Using LDA as implemented in CP2K 2026.2, the minimum optical phonon frequency and band gap were calculated for 8 crystals of three elements. The results are shown below.

\begin{tabular}{lrrr}
\hline
crystal & structure & min. optical phonon at Γ (cm⁻¹) & band gap (eV) \\
\hline
SiPbSb2 & R3m & 29.5 & 0.0 \\
BiSbTe3 & R3m & 47.6 & 0.0 \\
Si3GeSn2 & Imm2 & 53.7 & 0.0 \\
Al3SbAs2 & I-4m2 & 71.8 & 1.2 \\
Si2GeSn & Pmm2 & 82.4 & 0.2 \\
GeSeS & C2/m & 84.0 & 0.0 \\
Si6GeSn & R3m & 88.7 & 0.3 \\
Al3BiO6 & R3 & 134.2 & 2.5 \\
\hline
\end{tabular}

The highest minimum optical phonon frequency in the table is that of Al3BiO6, at 134.2 cm⁻¹. At the other end stands SiPbSb2, with 29.5 cm⁻¹. If we order the crystals by band gap, the minimum optical phonon frequency mostly increases along the list as well. Check Al3SbAs2 and GeSeS for yourself. Al3SbAs2 has the larger band gap (1.2 eV, against 0.0 eV for GeSeS), yet its minimum optical phonon frequency (71.8 cm⁻¹) is lower than that of GeSeS (84.0 cm⁻¹). Averaged over the 3 crystals that contain antimony, the minimum optical phonon frequency is 49.6 cm⁻¹, against 88.6 cm⁻¹ for the remaining crystals.